Using Quantum ESPRESSO with PBEsol, the density and Young's modulus of 15 crystals that contain oxygen were calculated, and they are listed in the following table.

| crystal | structure | density (g/cm³) | Young's modulus (GPa) |
|---|---|---|---|
| CaGe2PbO6 | Fm-3m | 7.4 | 295.0 |
| SnSb2O6 | P-31m | 5.9 | 113.4 |
| NaCdO2 | P4/mmm | 5.8 | 112.8 |
| Ca2WMoO8 | I-4 | 5.3 | 90.8 |
| LiNiO2 | P4/mmm | 5.3 | 256.9 |
| MgAlGaO4 | Imma | 4.4 | 225.2 |
| Zr2N2O | I4/mmm | 4.3 | 107.6 |
| ScPO4 | Cmmm | 4.1 | 321.2 |
| Al2O3 | R-3c | 3.9 | 378.4 |
| Ca6GeO8 | Fm-3m | 3.6 | 180.3 |
| LiAlO2 | I4_1/amd | 3.5 | 311.6 |
| CO2 | I-42d | 3.2 | 296.1 |
| Li3VO4 | I-42m | 2.7 | 92.9 |
| BeSO4 | I-4 | 2.5 | 73.9 |
| Na6SO5 | P3 | 2.5 | 37.0 |

Al2O3 has the highest Young's modulus in the table, 378.4 GPa, and Na6SO5 has the lowest, 37.0 GPa. No clear connection between the Young's modulus and the density can be seen in this table. A similar Young's modulus does not mean a similar density here: CaGe2PbO6 and CO2 have 295.0 GPa and 296.1 GPa, but 7.4 g/cm³ and 3.2 g/cm³. On average, the Young's modulus is 305.1 GPa for the 3 crystals that contain aluminium and 164.8 GPa for the rest.